### Calculated Poisson's ratio, longitudinal speed of sound and elastic constant C11 of crystals of two elements

The table lists Poisson's ratio, longitudinal speed of sound and elastic constant C11 for 16 crystals of two elements, calculated with PBE+D4 in CP2K.

\begin{tabular}{lrrrr}
\hline
crystal & structure & Poisson's ratio & longitudinal speed of sound (km/s) & C11 (GPa) \\
\hline
SiC & R-3m & 0.165 & 11.8 & 477.8 \\
BP & wurtzite & 0.122 & 11.4 & 425.6 \\
Li2O & antifluorite & 0.162 & 9.3 & 208.3 \\
MgH2 & rutile & 0.198 & 8.0 & 68.1 \\
AlP & wurtzite & 0.272 & 8.0 & 157.2 \\
InN & zinc blende & 0.324 & 5.4 & 163.4 \\
Li2Se & antifluorite & 0.194 & 5.0 & 70.8 \\
InP & zinc blende & 0.295 & 4.8 & 92.0 \\
InP & wurtzite & 0.295 & 4.8 & 109.4 \\
AlSb & zinc blende & 0.264 & 4.7 & 81.7 \\
CdS & zinc blende & 0.373 & 4.1 & 68.9 \\
CuSe & zinc blende & 0.443 & 3.9 & 84.2 \\
CuCl & wurtzite & 0.410 & 3.9 & 61.1 \\
GaSb & zinc blende & 0.291 & 3.7 & 72.4 \\
CuI & wurtzite & 0.351 & 3.3 & 64.2 \\
CdTe & zinc blende & 0.357 & 3.2 & 49.3 \\
\hline
\end{tabular}

SiC shows the highest elastic constant C11 here (477.8 GPa), while CdTe shows the lowest (49.3 GPa). Broadly, a crystal with a higher longitudinal speed of sound also has a higher elastic constant C11. This does not hold for MgH2 and CuSe. Although MgH2 has the higher longitudinal speed of sound (8.0 km/s against 3.9 km/s), its elastic constant C11 of 68.1 GPa is lower than the 84.2 GPa of CuSe.